Sheets that contain indium: energy above the bulk, minimum direct gap, effective electron mass and mean nearest-neighbour distance

We calculate the energy above the bulk, minimum direct gap, effective electron mass and mean nearest-neighbour distance of 7 sheets that contain indium with PBE+D3(BJ), using VASP, and collect the results in the table below.

<table>
<tr><th>crystal</th><th>form</th><th>energy above the bulk (J/m²)</th><th>minimum direct gap (eV)</th><th>electron mass (mₑ)</th><th>mean nearest-neighbour distance (Å)</th></tr>
<tr><td>MgIn2Se4</td><td>2 layers</td><td>0.3</td><td>0.6</td><td>0.12</td><td>2.5828</td></tr>
<tr><td>Ga3InSe4</td><td>2 layers</td><td>0.3</td><td>1.3</td><td>0.14</td><td>2.4923</td></tr>
<tr><td>InSbSe3</td><td>single layer</td><td>0.4</td><td>1.3</td><td>0.14</td><td>2.7702</td></tr>
<tr><td>In4TeSe2S</td><td>single layer</td><td>0.3</td><td>1.4</td><td>0.20</td><td>2.6428</td></tr>
<tr><td>In6Te3Se2S</td><td>single layer</td><td>0.5</td><td>1.3</td><td>0.30</td><td>2.7238</td></tr>
<tr><td>InClO</td><td>single layer</td><td>0.2</td><td>2.8</td><td>0.39</td><td>2.2861</td></tr>
<tr><td>InBr3</td><td>single layer</td><td>0.2</td><td>3.0</td><td>0.60</td><td>2.7122</td></tr>
</table>

Of all crystals in the table, InBr3 has the largest effective electron mass (0.60 mₑ) and MgIn2Se4 the smallest (0.12 mₑ). Crystals with a larger effective electron mass mostly have a larger minimum direct gap as well. One departure is seen for In6Te3Se2S, whose effective electron mass of 0.30 mₑ is larger than the 0.20 mₑ of In4TeSe2S, while its minimum direct gap of 1.3 eV is smaller than the 1.4 eV of In4TeSe2S.